# Maximum atomic spin moment and density of states near the Fermi level of point defects in crystals that contain platinum

VASP calculations at the PBEsol level gave the maximum atomic spin moment and density of states near the Fermi level of the 12 point defects in crystals that contain platinum listed here.

| crystal | crystal structure | defect | max. spin moment of an atom (μB) | DOS within 0.4 eV of the Fermi level (states/eV per atom) |
|---|---|---|---|---|
| FeNi2Pt | Cmmm | 6.25% Pd | 2.938 | 1.03 |
| Fe3Ni8Pt | Pmmm | 12.5% Co | 2.865 | 0.86 |
| VPt3 | Cu3Au type | Nb-doped, cell of 32 atoms | 1.505 | 0.99 |
| NiPt | P4/mmm | Pt-on-Ni antisite, cell of 32 atoms | 0.699 | 1.45 |
| Co3Ni3Pt2 | Pmmm | 16.7% Pd | 1.833 | 1.24 |
| Mn2PtRuP2 | Pmn2_1 | 12.5% Co | 3.046 | 0.51 |
| Co3Ni4Pt | P4/mmm | 25% Cu | 1.711 | 1.20 |
| Co3Cu3Pt2 | P4mm | 25% Ir | 1.749 | 0.92 |
| Mn2Pt2SnSb | R3m | 25% Cr | 3.677 | 0.51 |
| Fe5Co2NiPt2 | P4/mmm | 20% Ag | 2.786 | 0.81 |
| MnGaPt | P6_3/mmc | Ga vacancy, cell of 35 atoms | 3.374 | 0.60 |
| Fe6PdPt | P4/mmm | Pt-on-Pd antisite, cell of 32 atoms | 2.622 | 1.15 |

- Mean density of states near the Fermi level: 0.54 states/eV per atom for the 3 crystals that contain manganese, 1.07 states/eV per atom for the rest.
- As a rule, a larger maximum atomic spin moment goes with a lower density of states near the Fermi level in this table.
- One exception: Co3Ni3Pt2 with 16.7% Pd has a larger maximum atomic spin moment than Nb-doped VPt3 (1.833 μB against 1.505 μB), while its density of states near the Fermi level is higher (1.24 states/eV per atom against 0.99 states/eV per atom).
- FeNi2Pt with 6.25% Pd and Co3Cu3Pt2 with 25% Ir also deviate. The maximum atomic spin moment of FeNi2Pt with 6.25% Pd is larger (2.938 μB against 1.749 μB), but its density of states near the Fermi level, 1.03 states/eV per atom, is higher than the 0.92 states/eV per atom of Co3Cu3Pt2 with 25% Ir.